For this report, 6 crystals that contain aluminium were studied. Their minimum direct gaps, as calculated with PBE in SIESTA, are shown in the table. For the relaxation of the crystal structures, PBEsol was used, a different method from the one behind these values. The mean atomic mass in the table is not a result of the calculations. It follows directly from the formula of each crystal.

```
crystal    structure  minimum direct gap (eV)  mean atomic mass (u)
YScAlN3         C2/m                     0.45                  33.8
Sr3AlN3       P6_3/m                     0.59                  47.4
ScAl2GaN4       P4mm                     0.73                  28.1
Al2BAsP2        Imm2                     0.77                  33.6
AlGa3O6           Pm                     2.33                  33.2
LaAlO3            R3                     4.19                  42.8
```

Knowing the mean atomic mass of a crystal here does not say much about its minimum direct gap. Al2BAsP2 and AlGa3O6 are almost equal in mean atomic mass, at 33.6 u and 33.2 u, yet they differ clearly in minimum direct gap, which is 0.77 eV for Al2BAsP2 and 2.33 eV for AlGa3O6. Of the crystals in the table, LaAlO3 has the largest minimum direct gap, at 4.19 eV, and YScAlN3 has the smallest minimum direct gap, at 0.45 eV.